# Table of density and minimum optical phonon frequency for crystals that contain yttrium

Calculated values of the density and minimum optical phonon frequency for 8 crystals that contain yttrium are collected in the table. The calculations used MACE-MPA-0 in MACE 0.3.16.

| crystal | structure | density (g/cm³) | min. optical phonon at Γ (cm⁻¹) |
|---|---|---|---|
| CsYSO | Pmm2 | 3.64 | 47.68 |
| YScAs2 | P4/mmm | 5.13 | 83.12 |
| YTiO3 | cubic perovskite | 5.18 | -137.55 |
| Y2ScInN4 | Cm | 6.03 | 108.82 |
| La4Y2O9 | R3 | 6.19 | 78.66 |
| YSn2 | cubic Laves | 6.53 | -64.51 |
| YGa3N4 | Cmmm | 6.62 | -163.00 |
| YTiTa2O8 | C2 | 7.24 | 94.84 |

No clear connection between density and minimum optical phonon frequency appears among the crystals listed. Similar density does not mean similar minimum optical phonon frequency. For YScAs2 and YTiO3 the density is 5.13 g/cm³ and 5.18 g/cm³, the minimum optical phonon frequency 83.12 cm⁻¹ and -137.55 cm⁻¹.

When reading the phonon frequencies below, treat any negative value as an imaginary frequency. Such a frequency shows that the structure is not stable in this form.